## Surface energy and mean nearest-neighbour distance of films with (110) faces that contain carbon

Below are 7 films with (110) faces that contain carbon. For each one the surface energy and mean nearest-neighbour distance were calculated with SevenNet-l3i5, using SevenNet 0.13.0.

```
crystal,crystal structure,film,surface energy (J/m²),mean nearest-neighbour distance (Å)
HfC(110),rock salt,4.9 Å,3.297,2.239
Zr5CN4(110),I4/mmm,4.6 Å,1.282,2.173
TaVC2(110),P4/mmm,10.8 Å,1.673,2.094
Nb2Cr2CN(110),P4mm,8.6 Å,1.964,2.027
NbC(110),zinc blende,3.4 Å,1.849,2.020
Th3B2C3(110),P2/m,10.4 Å,0.832,1.996
CaC2(110),I4/mmm,13.5 Å,0.333,1.698
```

As a rule, the mean nearest-neighbour distance is larger in the crystals whose surface energy is higher. The rule is not strict. Not every pair follows the trend. Take Nb2Cr2CN(110) and Zr5CN4(110), with a surface energy of 1.964 J/m² and 1.282 J/m². The mean nearest-neighbour distance values are 2.027 Å and 2.173 Å. So the mean nearest-neighbour distance of Nb2Cr2CN(110) is smaller, against the trend. The surface energy ranges from 0.333 J/m² for CaC2(110) to 3.297 J/m² for HfC(110).